Results for crystals that contain magnesium: bulk modulus, shear modulus and band gap

We start with 8 crystals that contain magnesium. Their bulk modulus, shear modulus and band gap were calculated with r2SCAN in the unnamed code, and the table shows the results. Do not mistake the mean atomic mass for a computed property, because it comes straight from the formula of each crystal.

```
crystal            structure  bulk modulus (GPa)  shear modulus (GPa)  mean atomic mass (u)  band gap (eV)
Mg4ZnCdO6                 Pm              164.73                95.74                  30.9           3.19
MgHgO2                  R-3m              107.32                29.67                  64.2           2.40
Mg3ZnO4                 P2/m              172.92               116.53                  25.3           3.68
MgTa2O6                 Amm2               62.71                18.16                  53.6           4.28
YMg                    P-6m2               35.31                 9.43                  56.6           0.00
MgBe3                  P-6m2               81.19                74.02                  12.8           0.00
NaMgF3      cubic perovskite               79.21                48.33                  20.9           7.07
MgZnSn4O10              Amm2              156.35                61.99                  45.3           2.06
```

- As a rule, though not without exceptions, the crystals whose shear modulus is higher also have a higher bulk modulus.
- Not every pair follows this pattern. Compare MgBe3 and MgHgO2: MgBe3 has the higher shear modulus, 74.02 GPa to 29.67 GPa, and still its bulk modulus, 81.19 GPa, is lower than the 107.32 GPa of MgHgO2.
- The shear modulus ranges from 9.43 GPa for YMg up to 116.53 GPa for Mg3ZnO4.
- If we separate out the 3 crystals that contain zinc, their shear modulus averages 91.42 GPa, against 35.92 GPa for the others.